Ionisation energy, electron affinity and band gap of films with (110) faces

The table covers 9 films with (110) faces. Its columns give the ionisation energy, electron affinity and band gap, computed with revPBE in GPAW. The geometries come from an earlier relaxation with PBEsol.

| crystal | crystal structure | film | ionisation energy (eV) | electron affinity (eV) | band gap (eV) |
|---|---|---|---|---|---|
| NiS2(110) | Pa-3 | 3.9 Å | 5.338 | 5.2 | 0.168 |
| AgGaS2(110) | I-42d | 10.0 Å | 5.848 | 4.1 | 1.787 |
| ScInN2(110) | P4/mmm | 9.1 Å | 3.719 | 3.6 | 0.147 |
| GaP(110) | zinc blende | 3.8 Å | 5.420 | 3.5 | 1.950 |
| CaYAsS(110) | P4/mmm | 8.5 Å | 3.829 | 3.4 | 0.414 |
| PbSe(110) | rock salt | 8.6 Å | 4.353 | 3.2 | 1.111 |
| ZrO2(110) | I4_1/amd | 7.1 Å | 5.775 | 2.7 | 3.088 |
| NaCl(110) | rock salt | 15.8 Å | 6.154 | 1.6 | 4.551 |
| CsCl(110) | CsCl type | 5.8 Å | 5.346 | 1.0 | 4.374 |

- On the whole, a crystal with a higher ionisation energy also has a larger band gap. This is a tendency, not a law.
- AgGaS2(110) and CsCl(110) break the pattern. With 5.848 eV against 5.346 eV, AgGaS2(110) has the higher ionisation energy. Its band gap of 1.787 eV is smaller than the 4.374 eV of CsCl(110).
- The mean band gap is 0.790 eV for the 3 crystals that contain sulfur, and 2.537 eV for the rest.